### Computed density of states near the Fermi level, work function and surface energy for films that contain hafnium

What follows is a table of 13 films that contain hafnium with their density of states near the Fermi level, work function and surface energy, each value calculated with PBEsol in Quantum ESPRESSO 7.5.

```
crystal,crystal structure,film,DOS within 0.2 eV of the Fermi level (states/eV per atom),work function (eV),surface energy (J/m²)
Hf4ZnAu(100),C2/m,11.4 Å,1.4,4.14,2.753
HfTiAg(100),I4mm,6.1 Å,1.3,3.71,1.952
Hf2S(10-10),P6_3/mmc,5.8 Å,1.2,4.04,2.207
HfTiC(11-20),R3m,4.8 Å,1.1,3.35,2.995
HfCo2Si2(100),I4/mmm,5.5 Å,1.0,4.64,2.871
Hf2NiCu(010),Amm2,8.1 Å,1.0,3.73,2.076
HfNbN2(001),Pmmn,5.3 Å,0.6,3.74,2.423
HfPtSi2(010),Pmc2_1,20.4 Å,0.5,3.50,2.659
ZrHfSiGe(100),Pmn2_1,7.6 Å,0.5,3.63,1.893
ZrHfN2(10-10),R-3m,3.7 Å,0.5,3.55,2.841
ZrHf3N4(11-20),R-3m,6.4 Å,0.4,3.45,3.032
HfNb2CN2(001),Immm,14.1 Å,0.4,3.36,2.303
ZrHfC2(100),P4/nmm,6.6 Å,0.3,3.24,3.601
```

Of all the crystals in the table, HfCo2Si2(100) has the largest work function, at 4.64 eV, while ZrHfC2(100) has the smallest, at 3.24 eV. The density of states near the Fermi level follows the work function fairly well, in the sense that crystals whose work function is larger mostly have a higher density of states near the Fermi level too. An example that does not follow the pattern is ZrHfSiGe(100), whose work function of 3.63 eV exceeds the 3.35 eV of HfTiC(11-20), while the density of states near the Fermi level of ZrHfSiGe(100) (0.5 states/eV per atom) is lower than that of HfTiC(11-20) (1.1 states/eV per atom). Although the work function of HfTiAg(100) (3.71 eV) is close to that of HfNbN2(001) (3.74 eV), the two crystals are quite far apart in density of states near the Fermi level, with 1.3 states/eV per atom against 0.6 states/eV per atom.